Computed volume per atom and lattice parameter b of crystals of space group P2

GPAW 26.7.0 was used to compute the volume per atom and lattice parameter b of 8 crystals of space group P2 with LDA. The table collects the results. No calculation went into the mean atomic mass. The formula determines it.

```
crystal	volume per atom (Å³)	mean atomic mass (u)	b (Å)
Sc2TaNbO8	11.14	41	5.592
YScTa2O8	11.46	52	5.463
HfTi2VO8	11.51	38	5.348
SiSnCO6	12.46	28	5.396
AlSiGeO6	15.79	25	5.922
SiGeSnO6	16.95	35	5.971
SiSnPbO6	19.09	50	6.203
HfSiSnO6	19.56	47	6.273
```

Crystals with a larger volume per atom mostly have a larger lattice parameter b as well. The rule is not strict, though. Not every crystal fits. HfTi2VO8 has a larger volume per atom than Sc2TaNbO8, 11.51 Å³ against 11.14 Å³. Yet its lattice parameter b is smaller, 5.348 Å against 5.592 Å. On average, the lattice parameter b is 5.953 Å for the 5 crystals that contain silicon, and 5.468 Å for the others. At the top for lattice parameter b stands HfSiSnO6, with 6.273 Å. At the bottom stands HfTi2VO8, with 5.348 Å. Volumes from LDA tend to be a little too small. As a result, the densities come out slightly high.